This section reports calculated values of the lattice parameter a and band gap for 8 crystals of space group Fm-3m that contain chlorine. All calculations were carried out in SIESTA at the PBE level.

\begin{tabular}{lrr}
\hline
crystal & a (Å) & band gap (eV) \\
\hline
K2LiScCl6 & 10.1032 & 3.685 \\
ZrNbCl6 & 9.8432 & 0.000 \\
ZrTaCl6 & 9.8052 & 0.000 \\
K2NaAsCl6 & 10.4099 & 3.022 \\
K2TaCl6 & 9.9030 & 0.000 \\
Cs2AgSbCl6 & 10.8684 & 1.406 \\
ZrVCl6 & 9.8141 & 0.664 \\
K2TeCl6 & 10.1869 & 2.348 \\
\hline
\end{tabular}

Among the entries, Cs2AgSbCl6 has the largest lattice parameter a, at 10.8684 Å, and ZrTaCl6 has the smallest lattice parameter a, at 9.8052 Å. Ordering the crystals by band gap shows that the lattice parameter a mostly follows. Those with a larger band gap usually have a larger lattice parameter a. Against this tendency, K2LiScCl6 has a larger band gap than Cs2AgSbCl6 (3.685 eV and 1.406 eV) but a smaller lattice parameter a (10.1032 Å and 10.8684 Å). Averaged over the 3 crystals that contain zirconium, the lattice parameter a is 9.8208 Å. The average for the other crystals is 10.2943 Å. Descending one group of the periodic table in the series ZrVCl6 9.8141 Å, ZrNbCl6 9.8432 Å, ZrTaCl6 9.8052 Å, the lattice parameter a follows no uniform direction.